Computed with PBE0@PBE (GPAW 26.7.0): band gaps for 8 crystals that contain gallium. All structures had been relaxed with PBE before these runs. The mean atomic mass is not a computed result, it follows from the formula.

```json
[
  {"crystal": "Al4GaSb5 (Cm)", "mean atomic mass (u)": 78.6, "band gap (eV)": 2.053},
  {"crystal": "Al3Ga2As2P3 (Imm2)", "mean atomic mass (u)": 46.3, "band gap (eV)": 2.804},
  {"crystal": "Ga3In2P5 (Imm2)", "mean atomic mass (u)": 59.4, "band gap (eV)": 2.277},
  {"crystal": "AlGaInN3 (Cm)", "mean atomic mass (u)": 42.3, "band gap (eV)": 2.899},
  {"crystal": "AlGa2P3 (P3m1)", "mean atomic mass (u)": 43.2, "band gap (eV)": 2.933},
  {"crystal": "GaInAsP (Pmn2_1)", "mean atomic mass (u)": 72.6, "band gap (eV)": 1.561},
  {"crystal": "LaYGa2O6 (R32)", "mean atomic mass (u)": 46.3, "band gap (eV)": 5.818},
  {"crystal": "Al3GaAs3P (Cm)", "mean atomic mass (u)": 50.8, "band gap (eV)": 2.745}
]
```

Crystals with a higher mean atomic mass mostly have a smaller band gap. One exception is LaYGa2O6. Its mean atomic mass is higher than that of AlGaInN3 (46.3 u vs 42.3 u), but its band gap is larger (5.818 eV vs 2.899 eV). Split the table: the 5 crystals that contain phosphorus average 2.464 eV in band gap, the others 3.590 eV.